Volume per atom, formation energy and density for a set of crystals of space group R-3m

So far, 17 crystals of space group R-3m have been calculated with PET-MAD-S 1.6 in UPET 0.3.1, and their volume per atom, formation energy and density are listed in the table. Mean atomic masses were taken from the formulas, not from the calculations.

```
crystal    mean atomic mass (u)  volume per atom (Å³)  formation energy (eV/atom)  density (g/cm³)
Li4NCl                    12.87                12.573                       -1.03             1.70
TiSiN2                    25.99                 8.567                       -1.11             5.04
ZnCN2                     26.35                10.553                       -0.17             4.15
Li4AgCl5                  31.29                17.794                       -1.79             2.92
Ti2SiC                    33.96                13.041                       -0.83             4.32
SrMgCl4                   42.29                24.780                       -2.33             2.83
Sc4In3N7                  44.45                11.811                       -1.24             6.25
Y2Ga5N7                   44.61                10.816                       -0.61             6.85
Ga2CS                     45.88                13.063                        0.19             5.83
Ga13C2                    62.03                19.485                        0.14             5.29
In2CS                     68.43                16.809                        0.25             6.76
BaPbCl2F2                 75.57                25.792                       -2.56             4.87
ScGaSb2                   89.55                24.909                       -0.36             5.97
LiAg4Sb2                  97.42                20.365                       -0.09             7.94
GeSn4Te5                 118.55                31.327                       -0.22             6.28
Pb4TeSe3                 149.16                30.974                       -0.64             8.00
CuAu4                    170.29                16.701                        0.00            16.93
```

At 31.327 Å³, the volume per atom of GeSn4Te5 is the largest in the set, while TiSiN2 comes lowest with 8.567 Å³. Where the mean atomic mass is higher, the volume per atom is usually larger too. Against this trend, CuAu4 has a higher mean atomic mass than SrMgCl4 (170.29 u and 42.29 u), but its volume per atom of 16.701 Å³ is smaller than the 24.780 Å³ of SrMgCl4. Of the crystals listed, 5 contain nitrogen. Their mean volume per atom is 10.864 Å³, while the remaining ones average 21.253 Å³.